This section reports the formation energies of 18 crystals that contain gold. The values were calculated with GPAW, using PBEsol. The mean atomic mass listed for each crystal is fixed by its formula rather than computed.

<table>
<tr><th>crystal</th><th>mean atomic mass (u)</th><th>formation energy (eV/atom)</th></tr>
<tr><td>MgAu2 (cubic Laves)</td><td>139.41</td><td>-0.31</td></tr>
<tr><td>Cu2AuPdSn2 (I4mm)</td><td>111.32</td><td>-0.22</td></tr>
<tr><td>Sc2CdAuGe2 (Pmm2)</td><td>90.76</td><td>-0.55</td></tr>
<tr><td>AgAu2Sn3 (P-6m2)</td><td>142.99</td><td>-0.16</td></tr>
<tr><td>Au3SnSb (P2/m)</td><td>166.28</td><td>-0.06</td></tr>
<tr><td>Cu5AuCl6 (P3m1)</td><td>60.62</td><td>-0.33</td></tr>
<tr><td>AgAu3Pd2 (C2/m)</td><td>151.94</td><td>-0.06</td></tr>
<tr><td>AlInAu2S4 (P222_1)</td><td>83.00</td><td>-0.45</td></tr>
<tr><td>CdAu (CsCl type)</td><td>154.69</td><td>-0.20</td></tr>
<tr><td>Na6LiAuS4 (C2/m)</td><td>39.17</td><td>-0.99</td></tr>
<tr><td>AuPd (Fd-3m)</td><td>151.69</td><td>-0.05</td></tr>
<tr><td>Al4NiAu (Cccm)</td><td>60.60</td><td>-0.36</td></tr>
<tr><td>AuSn2Bi (P-3m1)</td><td>160.84</td><td>-0.07</td></tr>
<tr><td>CuAgAu2Sn4 (P2/m)</td><td>130.02</td><td>-0.14</td></tr>
<tr><td>Ag2AuSn (Heusler)</td><td>132.85</td><td>-0.01</td></tr>
<tr><td>Al4AuPt (Cccm)</td><td>83.33</td><td>-0.46</td></tr>
<tr><td>Ba2LaAu3O6 (P4/mmm)</td><td>91.71</td><td>-1.54</td></tr>
<tr><td>Ag2AuSn2 (Aea2)</td><td>130.03</td><td>0.03</td></tr>
</table>

In general, the formation energy is higher where the mean atomic mass is higher. Compare CdAu and Ag2AuSn2: the mean atomic mass is higher for CdAu (154.69 u against 130.03 u), whereas the formation energy of CdAu is lower (-0.20 eV/atom against 0.03 eV/atom). This does not follow the tendency.